## Computed minimum direct gap, ionisation energy, mean nearest-neighbour distance and electron affinity across films with (110) faces that contain oxygen

Here you will find 9 films with (110) faces that contain oxygen with their minimum direct gap, ionisation energy, mean nearest-neighbour distance and electron affinity, each value calculated using r2SCAN as implemented in the unnamed plane-wave code.

| crystal | crystal structure | film | minimum direct gap (eV) | ionisation energy (eV) | mean nearest-neighbour distance (Å) | electron affinity (eV) |
|---|---|---|---|---|---|---|
| ZnCdO2(110) | P4/mmm | 11.5 Å | 1.9 | 4.6 | 2.179 | 4.4 |
| LaNbO4(110) | C2/c | 14.6 Å | 4.4 | 5.3 | 1.960 | 1.0 |
| Sr2HfSiO6(110) | Fm-3m | 8.2 Å | 1.6 | 5.3 | 1.953 | 3.7 |
| Ba2YNbO6(110) | Fm-3m | 8.9 Å | 2.7 | 5.5 | 2.153 | 2.8 |
| Bi2SeO6(110) | Ccce | 5.3 Å | 3.6 | 6.6 | 1.863 | 3.1 |
| ZrTiO4(110) | C2/m | 11.0 Å | 3.7 | 7.3 | 1.881 | 3.6 |
| In2Ge2O7(110) | C2/m | 5.2 Å | 2.5 | 7.8 | 1.816 | 5.4 |
| HfSiO4(110) | I4_1/amd | 11.7 Å | 5.2 | 8.2 | 1.710 | 3.1 |
| GeO2(110) | rutile | 12.5 Å | 2.3 | 8.3 | 1.839 | 6.0 |

The mean nearest-neighbour distance spans a range from 1.710 Å for HfSiO4(110) up to 2.179 Å for ZnCdO2(110), which mark the smallest and largest values in the set. Looking down the table, you will see that a lower ionisation energy mostly comes with a larger mean nearest-neighbour distance, although not in every case. Ba2YNbO6(110) runs against this trend. Its mean nearest-neighbour distance is larger than that of Sr2HfSiO6(110) (2.153 Å against 1.953 Å), yet its ionisation energy is higher (5.5 eV against 5.3 eV).